## Crystals that contain oxygen and their maximum zone-centre phonon frequency without LO shift and minimum direct gap

The following table contains calculated values: the maximum zone-centre phonon frequency without LO shift and minimum direct gap of 16 crystals that contain oxygen, obtained with PBE in VASP.

| crystal | structure | max. phonon at Γ, no LO shift (cm⁻¹) | minimum direct gap (eV) |
|---|---|---|---|
| ScTaO4 | I-4m2 | 660 | 2.993 |
| LuPO4 | I4_1/amd | 1009 | 5.797 |
| BaSrSO | R3m | 298 | 2.495 |
| YPb2BiO6 | Fm-3m | 719 | 1.937 |
| TiO2 | P3_121 | 953 | 3.400 |
| CuScO2 | R-3m | 666 | 2.267 |
| CaTiSO2 | P4/mmm | 420 | 1.291 |
| Sr2ZnWO6 | Fm-3m | 833 | 3.110 |
| ZrSO | half-Heusler | 359 | 1.567 |
| ZrHfPb2O6 | Cm | 696 | 3.068 |
| MgSnO2 | P4/nmm | 540 | 2.192 |
| RbBrO3 | R3m | 759 | 4.029 |
| BeGa2O4 | P2_1/m | 815 | 2.779 |
| BaCu2O2 | I4_1/amd | 582 | 1.423 |
| AlGa2Cu3O6 | C2/m | 694 | 1.153 |
| TaPb2BiO6 | R-3 | 721 | 2.011 |

LuPO4 shows the largest minimum direct gap in the table (5.797 eV), while the smallest belongs to AlGa2Cu3O6 (1.153 eV). A tendency can be seen in the table: a larger minimum direct gap mostly comes with a higher maximum zone-centre phonon frequency without LO shift.

BaSrSO and AlGa2Cu3O6 form an exception: with minimum direct gap values of 2.495 eV and 1.153 eV, the maximum zone-centre phonon frequency without LO shift of BaSrSO (298 cm⁻¹) is lower than that of AlGa2Cu3O6 (694 cm⁻¹). Another case that does not follow the tendency concerns ScTaO4 and TaPb2BiO6. ScTaO4 has the larger minimum direct gap of the two (2.993 eV compared with 2.011 eV), whereas its maximum zone-centre phonon frequency without LO shift is lower, at 660 cm⁻¹ compared with 721 cm⁻¹ for TaPb2BiO6.

Whether all of these crystals can actually be made is not shown by calculations of this kind, and some of them exist only on paper.